**Results for films with (100) faces: mean nearest-neighbour distance, density of states near the Fermi level and work function**

The table lists mean nearest-neighbour distance, density of states near the Fermi level and work function for 18 films with (100) faces, calculated with PBEsol in VASP 6.6.1.

| crystal | crystal structure | film | mean nearest-neighbour distance (Å) | DOS within 0.2 eV of the Fermi level (states/eV per atom) | work function (eV) |
|---|---|---|---|---|---|
| SiC(100) | Ama2 | 7.2 Å | 1.7192 | 0.2 | 4.646 |
| CrO2(100) | – | 9 Å, O at the surface | 1.8239 | 0.4 | 6.009 |
| VO2(100) | – | 11 Å, O at the surface | 1.8441 | 0.5 | 5.739 |
| RuO2(100) | P4_2/mnm | 6.7 Å | 1.9070 | 0.7 | 5.669 |
| CoW2B2(100) | Immm | 7.9 Å | 2.0547 | 0.6 | 4.762 |
| NbVS4(100) | Cmmm | 8.2 Å | 2.3037 | 0.9 | 5.273 |
| Fe3Ni2(100) | C2/m | 11.3 Å | 2.3586 | 1.0 | 4.782 |
| CoCu(100) | P4/nmm | 7.1 Å | 2.3810 | 0.9 | 4.795 |
| Co3Pd(100) | Imm2 | 7.7 Å | 2.3831 | 1.1 | 4.493 |
| KNi2Sb2P2(100) | Immm | 12.6 Å | 2.4141 | 0.5 | 3.924 |
| AlNi(100) | C2/m | 5.3 Å | 2.4282 | 0.7 | 4.526 |
| W2MoSi6(100) | C2/m | 3.9 Å | 2.4392 | 0.9 | 4.763 |
| CoCu4(100) | C2/m | 3.7 Å | 2.4455 | 0.9 | 4.837 |
| NiCu2Sn(100) | Pmn2_1 | 8.5 Å | 2.5513 | 0.5 | 4.671 |
| CaMnZn2(100) | P4/nmm | 6.1 Å | 2.6119 | 1.0 | 3.338 |
| ScTaAl2(100) | Pmn2_1 | 5.7 Å | 2.7078 | 0.9 | 3.517 |
| ZrHfAl6(100) | I4mm | 4.0 Å | 2.7294 | 0.6 | 4.066 |
| In2WMoAs2(100) | C2/m | 4.7 Å | 2.7342 | 1.1 | 4.176 |

As a rule, where the mean nearest-neighbour distance is larger, the work function is smaller. Compare CoCu4(100) with SiC(100): the mean nearest-neighbour distance of CoCu4(100) is larger at 2.4455 Å (against 1.7192 Å), but its work function of 4.837 eV is larger than the 4.646 eV of SiC(100). Compare also NiCu2Sn(100) with KNi2Sb2P2(100): the larger mean nearest-neighbour distance belongs to NiCu2Sn(100) at 2.5513 Å, against 2.4141 Å for KNi2Sb2P2(100), yet NiCu2Sn(100) has the larger work function, 4.671 eV against 3.924 eV.